## Crystals that contain tin and their mean nearest-neighbour distance, density and maximum zone-centre phonon frequency without LO shift

So what we're looking at is mean nearest-neighbour distance, density and maximum zone-centre phonon frequency without LO shift for 11 crystals that contain tin, all calculated with CHGNet 0.3.0 in the chgnet package.

\begin{tabular}{lrrrr}
\hline
crystal & structure & mean nearest-neighbour distance (Å) & density (g/cm³) & max. phonon at Γ, no LO shift (cm⁻¹) \\
\hline
WSnO5 & I4mm & 1.8874 & 4.8 & 930 \\
Ti2MnSnO6 & R3 & 1.9843 & 5.1 & 683 \\
WSn3O8 & P2 & 2.0223 & 7.0 & 487 \\
AgSn2SbO6 & R3 & 2.0749 & 6.2 & 579 \\
La2CoSnO6 & Fm-3m & 2.1787 & 7.0 & 842 \\
BaCaSn2O6 & P4/mmm & 2.2313 & 6.0 & 721 \\
CaSnSeO2 & Amm2 & 2.3355 & 5.0 & 555 \\
Si7Sn & R3 & 2.3624 & 3.2 & 335 \\
MnNi2Sn & Heusler & 2.6138 & 8.8 & 137 \\
Au5Sn & R32 & 2.9154 & 16.0 & 59 \\
YSn3 & Cu3Au type & 3.3321 & 7.1 & 59 \\
\hline
\end{tabular}

A crystal with a larger mean nearest-neighbour distance here usually has a lower maximum zone-centre phonon frequency without LO shift, though it isn't a strict rule. Not every crystal fits, though. BaCaSn2O6 has a mean nearest-neighbour distance of 2.2313 Å against 2.0223 Å for WSn3O8, but its maximum zone-centre phonon frequency without LO shift, at 721 cm⁻¹, is higher than the 487 cm⁻¹ of WSn3O8. The 7 crystals that contain oxygen have a mean maximum zone-centre phonon frequency without LO shift of 685 cm⁻¹, and the rest have one of 148 cm⁻¹.